I used FLEUR MaX-R8.1 with WC to calculate the minimum direct gap and effective electron mass of the 10 crystals that contain gallium in this table. I did not relax the structures with the method used for these numbers. They were relaxed with PBE first.

```
crystal,minimum direct gap (eV),electron mass (mₑ)
Al2GaAs3 (P3m1),0.8,0.06
AlGa2AsP2 (P3m1),1.2,0.10
CaGaGeH (P3m1),0.7,0.21
YAl2GaN4 (P3m1),2.1,0.22
Sc4GaN5 (C2/m),1.2,0.30
GaBP2 (R3m),1.1,0.32
Y2ScGaN4 (R-3m),1.4,0.32
Al2GaP3 (P3m1),1.9,0.34
YGaN2 (I4_1/amd),1.6,0.42
La2GaInO6 (R-3),3.1,0.49
```

La2GaInO6 has the largest effective electron mass in the table, 0.49 mₑ, and Al2GaAs3 has the smallest effective electron mass, 0.06 mₑ. On the whole, the effective electron mass is larger where the minimum direct gap is larger.

An exception is YAl2GaN4: its minimum direct gap is larger than that of GaBP2 (2.1 eV against 1.1 eV), yet its effective electron mass is smaller (0.22 mₑ against 0.32 mₑ). Taking only the 4 crystals that contain aluminium, I get a mean effective electron mass of 0.18 mₑ, against 0.34 mₑ for all other entries.